**Calculated minimum optical phonon frequency, volume per atom and longitudinal speed of sound of crystals of space group Pmm2 that contain antimony**

We calculated the minimum optical phonon frequency, volume per atom and longitudinal speed of sound of 11 crystals of space group Pmm2 that contain antimony with MACE-MPA-0 in MACE. The results are collected in the table.

| crystal | min. optical phonon at Γ (cm⁻¹) | volume per atom (Å³) | longitudinal speed of sound (km/s) |
|---|---|---|---|
| AlInSbP | 66 | 27.62 | 4.6 |
| In3Au3Sb2 | 10 | 26.25 | 2.6 |
| Ca2Ag2SbAs | 40 | 25.05 | 3.5 |
| Al3GaSbAs3 | 64 | 24.91 | 5.1 |
| AlGaSbP | 82 | 24.83 | 5.1 |
| In3Cu3Sb2 | 30 | 22.93 | 3.0 |
| InBSbAs | 61 | 22.81 | 3.5 |
| TaNb3Sb4 | 59 | 21.52 | 5.1 |
| NiCuAg4Sb2 | 18 | 18.02 | 3.4 |
| Al2Ni6BiSb | 34 | 15.19 | 4.8 |
| Cu12Sn3Sb | 48 | 14.54 | 4.0 |

Crystals that contain aluminium, 4 in this table, reach a mean longitudinal speed of sound of 4.9 km/s. The remaining crystals have a mean of 3.6 km/s. As a tendency, the minimum optical phonon frequency is higher for the crystals with a higher longitudinal speed of sound. The tendency fails for Al2Ni6BiSb and InBSbAs. Although Al2Ni6BiSb has the higher longitudinal speed of sound, 4.8 km/s against 3.5 km/s, its minimum optical phonon frequency of 34 cm⁻¹ is lower than the 61 cm⁻¹ of InBSbAs. AlInSbP and TaNb3Sb4 form another exception. Although TaNb3Sb4 has the higher longitudinal speed of sound of the two, at 5.1 km/s compared with 4.6 km/s, its minimum optical phonon frequency of 59 cm⁻¹ is lower than the 66 cm⁻¹ of AlInSbP.